**Volume per atom and longitudinal speed of sound of crystals of 5 elements**

Below are 16 crystals of 5 elements. Their volume per atom and longitudinal speed of sound were calculated using PET-MAD-S 1.6 as implemented in UPET 0.3.1. Note on the columns: the mean atomic mass is taken from the formula, not calculated.

| crystal | structure | volume per atom (Å³) | mean atomic mass (u) | longitudinal speed of sound (km/s) |
|---|---|---|---|---|
| MgZnCdHgTe4 | Aem2 | 33.05 | 114.14 | 3.266 |
| AlGa4In2AuSb8 | Cm | 30.48 | 106.66 | 3.667 |
| Ga2In2BiSbP2 | P3m1 | 28.04 | 95.22 | 3.650 |
| ZnCdHg2SeS3 | Pmm2 | 24.90 | 94.27 | 3.576 |
| Mg2ZnHgTe3S | Pmm2 | 29.82 | 91.18 | 3.557 |
| Al2In4Sb4PN | P-4m2 | 27.61 | 87.11 | 4.185 |
| ZrHf3SiCN2 | Pm | 13.78 | 86.85 | 5.761 |
| ZnAg2SnSe3S | Cm | 25.40 | 83.60 | 3.624 |
| Ga2In2SbAsP2 | P3m1 | 25.66 | 78.46 | 4.387 |
| Zr3Hf2SiCN3 | Imm2 | 13.59 | 71.28 | 6.439 |
| Zn3Be2Te3SeS | Pm | 23.21 | 70.80 | 4.333 |
| GaIn2Cu3Se3S3 | P31m | 22.14 | 68.59 | 4.253 |
| NaScAg2AsP | P321 | 18.98 | 64.93 | 4.427 |
| Ga2InCu3Se3S3 | P31m | 21.34 | 64.83 | 4.386 |
| Al2Ga3InP3N3 | P31m | 15.85 | 42.74 | 6.683 |
| Al2GaIn2B3P8 | Pm | 17.96 | 39.60 | 6.950 |

Al2GaIn2B3P8 has the highest longitudinal speed of sound in the table (6.950 km/s), and MgZnCdHgTe4 the lowest longitudinal speed of sound (3.266 km/s). The volume per atom generally runs against the longitudinal speed of sound: where one is higher, the other is usually smaller. Not every pair fits. AlGa4In2AuSb8 has a longitudinal speed of sound of 3.667 km/s and ZnCdHg2SeS3 one of 3.576 km/s, yet the volume per atom of AlGa4In2AuSb8 (30.48 Å³) is larger than that of ZnCdHg2SeS3 (24.90 Å³). Splitting the table, the 4 crystals that contain nitrogen give a mean longitudinal speed of sound of 5.767 km/s, the remainder 4.173 km/s.